The following table contains calculated values of the maximum atomic spin moment, density of states near the Fermi level and work function for 8 films that contain copper. The calculations were carried out in VASP with r2SCAN. The structures used here were obtained beforehand by relaxation with PBE.

```
crystal          crystal structure    film  max. spin moment of an atom (μB)  DOS within 0.2 eV of the Fermi level (states/eV per atom)  work function (eV)
CoNiCu(110)                   I4mm   5.3 Å                              2.07                                                       0.97                4.65
AlCoCu(110)           half-Heusler   3.9 Å                              1.54                                                       0.55                4.24
Co2Cu4Ag(100)                 C2/m   5.3 Å                              2.00                                                       0.58                4.58
Co3Cu2(001)                   Immm  19.0 Å                              1.91                                                       0.81                4.50
Al2CoCuRu2(100)               Cmmm   4.1 Å                              1.78                                                       0.74                4.53
CoNiCuSn(010)               P2_1/m   4.3 Å                              1.93                                                       0.69                4.58
CoCu(11-20)                   R-3m   7.5 Å                              2.02                                                       0.62                4.44
Na2CuO2(010)                  Immm   4.5 Å                              0.49                                                       0.19                2.82
```

A larger maximum atomic spin moment tends to go with a larger work function in this table. This does not hold for CoCu(11-20) and Al2CoCuRu2(100). The maximum atomic spin moment of CoCu(11-20) is larger (2.02 μB against 1.78 μB), but its work function is smaller (4.44 eV against 4.53 eV). In this set, the maximum atomic spin moment is largest for CoNiCu(110) and smallest for Na2CuO2(010), with values of 2.07 μB and 0.49 μB.